The table lists the band gap, ionisation energy and electron affinity of 19 single layers, calculated with HSE06@PBE in GPAW 26.7.0. Before these calculations, the structures had been relaxed with r2SCAN.

```
crystal     band gap (eV)  ionisation energy (eV)  electron affinity (eV)
CsF                 6.138                   6.793                    0.66
BN                  5.648                   6.630                    0.98
GaIn5Te6            1.978                   5.716                    3.74
Al3Se2S             2.722                   6.317                    3.60
KI                  4.957                   6.446                    1.49
Nb2WSe6             0.443                   5.479                    5.04
ZnCl2               6.096                   8.865                    2.77
W2MoTe4Se2          1.552                   4.936                    3.38
Bi                  1.025                   4.406                    3.38
CdCl2               5.288                   8.952                    3.66
TlF                 4.531                   6.612                    2.08
WMoSe2S2            2.112                   5.647                    3.54
Ga2InSe2S           2.582                   6.301                    3.72
Zr4SeS7             2.055                   6.857                    4.80
RbF                 6.621                   7.317                    0.70
Zr2Se3S             1.510                   6.224                    4.71
ZrCl2               1.151                   4.697                    3.55
BiCl3               4.291                   8.373                    4.08
InF                 2.444                   5.271                    2.83
```

Crystals with a larger band gap tend to have a smaller electron affinity, though not without exception. Compare BiCl3 with Bi: the band gap is larger for BiCl3 (4.291 eV) than for Bi (1.025 eV), while the electron affinity of BiCl3 (4.08 eV) is larger than that of Bi (3.38 eV). This is an exception to the tendency. Likewise, the tendency does not hold for CdCl2 and InF. CdCl2 has the larger band gap of the two (5.288 eV, while InF has 2.444 eV), and yet its electron affinity (3.66 eV) is larger than that of InF (2.83 eV). Compare CsF and ZnCl2. With a band gap of 6.138 eV and 6.096 eV, they are almost alike in this respect, yet the electron affinity is 0.66 eV for CsF and 2.77 eV for ZnCl2. The largest electron affinity belongs to Nb2WSe6, at 5.04 eV. The smallest electron affinity belongs to CsF, at 0.66 eV. If we take only the 4 crystals that contain fluorine, the mean electron affinity is 1.57 eV. The crystals outside this group give a mean of 3.50 eV.